# The density of states near the Fermi level and defect formation energy of point defects in crystals that contain cobalt

This table holds calculated values, not measured ones: the density of states near the Fermi level and defect formation energy of 9 point defects in crystals that contain cobalt, obtained with PBE in SIESTA.

| crystal | crystal structure | defect | DOS within 0.4 eV of the Fermi level (states/eV per atom) | defect formation energy (eV) |
|---|---|---|---|---|
| TiNbCo4 | F-43m | Nb-on-Co antisite, cell of 24 atoms | 1.4 | 0.92 |
| MnGaCo2 | Heusler | Mn-on-Ga antisite, cell of 32 atoms | 0.7 | 0.73 |
| Al4CoCu | P4/mmm | Co-on-Al antisite, cell of 24 atoms | 0.5 | 0.20 |
| CoNiB2 | Amm2 | Co vacancy, cell of 23 atoms | 0.5 | 1.77 |
| Al6CoNi3Ru2 | Cmmm | Al-on-Ni antisite (8-fold site), cell of 36 atoms | 0.5 | 1.42 |
| CoPtSiGe | Pm | Co interstitial, cell of 33 atoms | 0.4 | 1.23 |
| Al6CoIr5 | Cmmm | Al-on-Ir antisite (site 3 of 3), cell of 36 atoms | 0.3 | 2.30 |
| CoNi3Si8 | Cmmm | Si vacancy (next to 2 Co, 2 Ni and 6 Si), cell of 23 atoms | 0.3 | 1.64 |
| CoNi2RuSi8 | P4/mmm | Si interstitial, cell of 25 atoms | 0.2 | 2.21 |

The defect formation energy ranges from 0.20 eV for the Co-on-Al antisite in Al4CoCu to 2.30 eV for the Al-on-Ir antisite in Al6CoIr5. On the whole, the defect formation energy is lower where the density of states near the Fermi level is higher, though not in every case. The Nb-on-Co antisite in TiNbCo4 and the Co-on-Al antisite in Al4CoCu go against this: with 1.4 states/eV per atom against 0.5 states/eV per atom, the Nb-on-Co antisite in TiNbCo4 has the higher density of states near the Fermi level, while its defect formation energy (0.92 eV) is higher than that of the Co-on-Al antisite in Al4CoCu (0.20 eV). The mean defect formation energy is 1.76 eV for the 4 crystals that contain nickel and 1.08 eV for all other crystals here.